### Table of density and effective hole mass for crystals of four elements

These are calculated values, not measured ones: density and effective hole mass for 16 crystals of four elements, computed with PBE+D3(BJ) using CP2K.

```
crystal     structure  density (g/cm³)  hole mass (mₑ)
Lu4MgHgS8       F-43m              5.9             0.4
GaCu2BSe4         I-4              5.6             0.3
Cd3TeSeS           Cm              5.4             0.2
CsPbIF2          Pmmm              5.3             1.8
Li2CdGeO4        C2/m              5.3             1.5
MgZn3Si4N8         P1              4.4             1.1
Al3InSbAs3       Ima2              4.4             0.2
Si4GeSnC2          Pm              4.1             0.3
Al3Ga2As4P        R3m              4.1             0.2
Al5Sb3AsP         R3m              3.9             0.2
Al3InAs2P2         Pm              3.7             0.2
Al5SbAs3P          Cm              3.6             0.4
CsAsH2O4         P2_1              3.4             5.9
Ca6SeSO4        P-3m1              3.4             0.6
Al5SbAs2P2        R3m              3.4             0.3
Ca4SbPO          I4mm              3.3             0.3
```

For this set, knowing the effective hole mass tells you little about the density. Of all entries, Lu4MgHgS8 has the highest density (5.9 g/cm³), while the density of Ca4SbPO is lowest (3.3 g/cm³).